**Computed Young's modulus, longitudinal speed of sound and elastic constant C11 of crystals that contain niobium**

Calculations with PET-OMat-S in UPET 0.3.1 supplied the Young's modulus, longitudinal speed of sound and elastic constant C11 of the 10 crystals that contain niobium shown in the table.

```
crystal,Young's modulus (GPa),longitudinal speed of sound (km/s),C11 (GPa)
NbOs2 (cubic Laves),253,5.1,384.7
TaNbCo6 (P4/mmm),290,5.8,307.4
NbMnBi2 (P-3m1),63,3.0,63.9
NbSi2C3 (I-4m2),171,8.0,355.6
Nb3Bi (Pm-3n),103,4.3,215.6
NbNiSi (half-Heusler),156,6.3,256.3
NbCo6W (P-6m2),318,6.0,419.5
ZrNb2 (cubic Laves),58,4.6,152.8
NbSiC2 (P-4m2),121,7.1,295.5
NbSiP (P4/nmm),269,7.6,304.5
```

- Crystals with a higher elastic constant C11 generally have a higher Young's modulus as well.
- One departure from the trend concerns NbOs2 and TaNbCo6. The elastic constant C11 is 384.7 GPa for NbOs2 and 307.4 GPa for TaNbCo6, while the Young's modulus is 253 GPa and 290 GPa respectively, so the Young's modulus of NbOs2 is lower.
- NbCo6W shows the highest Young's modulus in the table (318 GPa), while ZrNb2 shows the lowest Young's modulus (58 GPa).